## Effective electron mass and minimum direct gap across crystals of space group R3m

Below you'll find 11 crystals of space group R3m with their effective electron mass and minimum direct gap. These are calculated values. The method was r2SCAN, run in VASP 6.6.1. Before these calculations, the structures were relaxed with PBEsol. The mean atomic mass column comes straight from the formula, not from any calculation.

| crystal | electron mass (mₑ) | minimum direct gap (eV) | mean atomic mass (u) |
|---|---|---|---|
| Na2Li2SO | 0.42 | 2.980 | 18 |
| Ga3AlN4 | 0.21 | 2.607 | 37 |
| Na2Li2SeO | 0.36 | 2.318 | 26 |
| Sc2Zn2CdO6 | 0.38 | 1.875 | 39 |
| YSc3InN5 | 0.40 | 1.693 | 41 |
| Na2Li2TeO | 0.33 | 1.596 | 34 |
| AlBSbAs | 0.33 | 1.452 | 59 |
| Ga5As4P | 0.08 | 1.150 | 68 |
| Zn2Al2CdO6 | 0.38 | 1.039 | 36 |
| MgHgTeSe | 0.08 | 0.714 | 108 |
| TlBiTeSe | 0.12 | 0.430 | 155 |

Only one element changes along Na2Li2SO 0.42 mₑ, Na2Li2SeO 0.36 mₑ, Na2Li2TeO 0.33 mₑ, going down a group. The effective electron mass falls at each step. Crystals with a larger effective electron mass mostly have a lower mean atomic mass. It is a tendency, not a strict rule. YSc3InN5 and Na2Li2TeO go against this. YSc3InN5 has the larger effective electron mass, 0.40 mₑ against 0.33 mₑ. Yet its mean atomic mass is higher, 41 u against 34 u. Averaged over the 5 crystals that contain oxygen, the effective electron mass is 0.37 mₑ. For the rest it is 0.20 mₑ.